We calculated the band gaps of 11 crystals of space group I4_1/amd with PBE, using CP2K 2026.2. The table collects the results. The geometries come from an earlier relaxation with PBEsol, not from the method used for the values. The mean atomic mass is read off the formula. It is not an output of the calculations.

```
crystal	mean atomic mass (u)	band gap (eV)
TaAlO4	45.3	3.81
ScPO4	23.3	4.61
SrAg2O2	67.1	1.53
RuO2	44.4	0.00
BaCu2O2	59.3	1.17
TaBO4	42.6	3.58
NiAg	83.3	0.00
TaGaO4	52.4	3.80
Ge	72.6	0.00
TaInO4	60.0	2.85
YPO4	30.6	5.93
```

The band gap does not change monotonically down the group: TaBO4 3.58 eV, TaAlO4 3.81 eV, TaGaO4 3.80 eV, TaInO4 2.85 eV. Crystals with a higher mean atomic mass mostly have a smaller band gap. Compare TaInO4 and RuO2. The mean atomic mass of TaInO4 is higher, 60.0 u against 44.4 u, but its band gap is larger: 2.85 eV against 0.00 eV.